All values in the table come from PBE calculations in the unnamed plane-wave code, and they cover the distance to the site's neighbours, density of states near the Fermi level and substitution energy of 10 tantalum-doped crystals.

| crystal | crystal structure | defect | mean distance to neighbours (Å) | DOS within 0.4 eV of the Fermi level (states/eV per atom) | substitution energy (eV) |
|---|---|---|---|---|---|
| Zr2Ni | I4/mcm | Ta-doped, cell of 24 atoms | 3.1198 | 1.2 | 0.352 |
| VPt3 | Cu3Au type | Ta-doped, cell of 32 atoms | 2.7855 | 1.0 | -0.821 |
| HfOs2 | P6_3/mmc | Ta-doped, cell of 36 atoms | 3.0701 | 0.9 | 0.910 |
| W2Mo5 | C2/m | Ta-doped, cell of 28 atoms | 2.7668 | 0.6 | -0.535 |
| ZrWMo2Si4 | Pmm2 | Ta-doped, cell of 32 atoms | 2.6234 | 0.5 | -0.509 |
| NbMoN2 | Pmm2 | Ta-doped, cell of 32 atoms | 2.1991 | 0.4 | 0.032 |
| HfAl2 | P6_3/mmc | Ta-doped, cell of 36 atoms | 3.1006 | 0.4 | 0.745 |
| WGe2 | Immm | Ta-doped, +0.8% biaxial strain in the (100) plane, cell of 27 atoms | 2.7618 | 0.3 | -0.783 |
| Ti3WC4 | R-3m | Ta-doped, cell of 32 atoms | 2.1898 | 0.3 | 0.158 |
| NbN | NiAs type | Ta-doped, cell of 36 atoms | 2.2002 | 0.2 | 0.118 |

In terms of distance to the site's neighbours, the range runs from 2.1898 Å for Ta-doped Ti3WC4 up to 3.1198 Å for Ta-doped Zr2Ni. Where the density of states near the Fermi level is higher, the distance to the site's neighbours tends to be larger too. Compare Ta-doped W2Mo5 with Ta-doped HfAl2. The density of states near the Fermi level of Ta-doped W2Mo5 is higher (0.6 states/eV per atom against 0.4 states/eV per atom), and still its distance to the site's neighbours of 2.7668 Å is smaller than that of Ta-doped HfAl2, which is 3.1006 Å. All defects here are neutral. Their energies refer to atoms exchanged with the pure elements.